### Computed ionisation energy, band gap and electron affinity for films with (11-20) faces that contain sulfur

Below are calculated values for 12 films with (11-20) faces that contain sulfur. The table gives the ionisation energy, band gap and electron affinity, computed with PBEsol in VASP.

| crystal | crystal structure | film | ionisation energy (eV) | band gap (eV) | electron affinity (eV) |
|---|---|---|---|---|---|
| Mg3HgSe2S2(11-20) | P3m1 | 6.2 Å | 5.9 | 2.088 | 3.83 |
| Hg2SeS(11-20) | P3m1 | 8.5 Å | 5.6 | 0.857 | 4.71 |
| B2CS(11-20) | R3m | 8.7 Å | 4.7 | 0.540 | 4.21 |
| Hg2TeS(11-20) | P3m1 | 8.8 Å | 5.3 | 0.843 | 4.47 |
| ZnIn4P4S(11-20) | R3m | 8.2 Å | 5.3 | 1.288 | 4.00 |
| Cd4Te2SeS(11-20) | R3m | 8.8 Å | 5.5 | 1.371 | 4.14 |
| ZnHgS2(11-20) | R3m | 7.9 Å | 5.9 | 1.393 | 4.48 |
| Zn3SeS2(11-20) | R3m | 3.9 Å | 6.1 | 2.937 | 3.19 |
| LiScS2(11-20) | P-6m2 | 4.3 Å | 5.6 | 1.991 | 3.57 |
| Mg3TeSeS(11-20) | P3m1 | 4.2 Å | 6.2 | 2.980 | 3.21 |
| Cd5Se2S3(11-20) | R3m | 8.4 Å | 5.9 | 1.538 | 4.34 |
| Pb2SeS(11-20) | R-3m | 4.3 Å | 4.8 | 1.637 | 3.19 |

With almost equal electron affinities (3.21 eV and 3.19 eV), Mg3TeSeS(11-20) and Pb2SeS(11-20) still differ clearly in band gap: 2.980 eV against 1.637 eV. The electron affinity and the band gap tend to move in opposite directions. A larger electron affinity usually comes with a smaller band gap. An exception to the trend: ZnHgS2(11-20) has a larger electron affinity than B2CS(11-20) (4.48 eV against 4.21 eV), but a larger band gap (1.393 eV against 0.540 eV). Of the crystals in the table, 4 contain mercury. They average 4.37 eV in electron affinity. The remaining crystals average 3.73 eV.